## Results for films that contain silicon: ionisation energy and band gap

The ionisation energy and band gap shown here for 10 films that contain silicon come from rSCAN calculations run in VASP. The crystal structures had been relaxed with PBEsol before these calculations.

| crystal | crystal structure | film | ionisation energy (eV) | band gap (eV) |
|---|---|---|---|---|
| SiO2(0001) | P3_221 | 10.9 Å | 8.8 | 4.305 |
| Si2SeO3(0001) | – | 7 Å, Se at the surface | 6.8 | 2.798 |
| Si2GeN4(010) | P2_1/m | 7.4 Å | 6.1 | 1.291 |
| ZnSiAs2(110) | I-42d | 7.9 Å | 5.4 | 0.732 |
| SiC(110) | zinc blende | 15.4 Å, H-capped | 5.3 | 2.071 |
| Si2GeSn(11-20) | R3m | 8.2 Å, H-capped | 4.8 | 1.427 |
| Si3Ge(100) | Fmm2 | 11.7 Å, H-capped | 4.7 | 1.032 |
| SiGe(001) | Pmma | 22.2 Å, H-capped | 4.7 | 0.890 |
| Si5Sn(100) | I-4m2 | 7.9 Å, H-capped | 4.7 | 1.038 |
| NaSi2(001) | P4_132 | 6.4 Å | 4.3 | 0.325 |

Band gap and ionisation energy tend to rise together here: a higher ionisation energy mostly comes with a larger band gap. One exception is ZnSiAs2(110): its ionisation energy is higher than that of Si5Sn(100) (5.4 eV against 4.7 eV), yet its band gap is smaller (0.732 eV against 1.038 eV). The highest ionisation energy in the table belongs to SiO2(0001) (8.8 eV), the lowest to NaSi2(001) (4.3 eV).